We consider 10 crystals of space group R-3m that contain nitrogen. Their band gaps were calculated at the SCAN level with VASP and are listed in the table. Relaxation of the crystal structures had been carried out earlier, with r2SCAN. The column for the mean atomic mass is derived from the formula rather than from the calculations.

```
crystal    mean atomic mass (u)  band gap (eV)
ScAlN2                     25.0           0.87
HfTiN2                     63.6           0.00
Sc4GaN5                    32.0           0.75
ZrWN2                      75.8           0.00
Sc4AlN5                    27.7           0.53
Zr2Hf2CN3                  74.2           0.00
Zr4HfN5                    61.3           0.00
ZrRuN2                     55.1           0.77
Hf2CN                      95.7           0.00
Sc4InN5                    36.5           0.85
```

- A higher mean atomic mass is mostly accompanied by a smaller band gap in this set, though not in every case.
- ZrRuN2 runs against this trend. Its mean atomic mass is higher than that of Sc4AlN5 (55.1 u against 27.7 u), yet its band gap is larger (0.77 eV against 0.53 eV).
- The 4 crystals that contain hafnium have a mean band gap of 0.00 eV, the others one of 0.63 eV.
- In the series Sc4AlN5 0.53 eV, Sc4GaN5 0.75 eV, Sc4InN5 0.85 eV, only one element changes, moving down a group of the periodic table, and the band gap rises at each step.